Table of Fermi velocity, lattice parameter c and volume per atom for crystals of the NiAs type

In this round I calculated Fermi velocity, lattice parameter c and volume per atom for 11 crystals of the NiAs type using VASP 6.6.1 with r2SCAN, and I list the values here.

| crystal | mean Fermi velocity (×10⁵ m/s) | c (Å) | volume per atom (Å³) |
|---|---|---|---|
| TcN | 5.63 | 5.66 | 9.58 |
| FeP | 3.44 | 5.00 | 11.73 |
| AlRu | 5.04 | 7.87 | 13.86 |
| ZrS | 3.88 | 7.08 | 17.71 |
| RhSn | 8.09 | 5.74 | 19.00 |
| InP | 6.37 | 6.54 | 21.10 |
| MoSb | 3.90 | 5.24 | 21.37 |
| YS | 5.10 | 6.91 | 21.64 |
| SbS | 8.85 | 7.99 | 22.59 |
| KS | 2.72 | 9.21 | 28.53 |
| LaTe | 3.89 | 8.02 | 34.98 |

The values of Fermi velocity do not follow the lattice parameter c in any obvious way. The lattice parameter c of AlRu, 7.87 Å, is close to that of SbS, 7.99 Å. The Fermi velocity is not, since I get 5.04 ×10⁵ m/s and 8.85 ×10⁵ m/s. SbS comes out with the highest Fermi velocity in the table, 8.85 ×10⁵ m/s, while the lowest Fermi velocity, 2.72 ×10⁵ m/s, belongs to KS.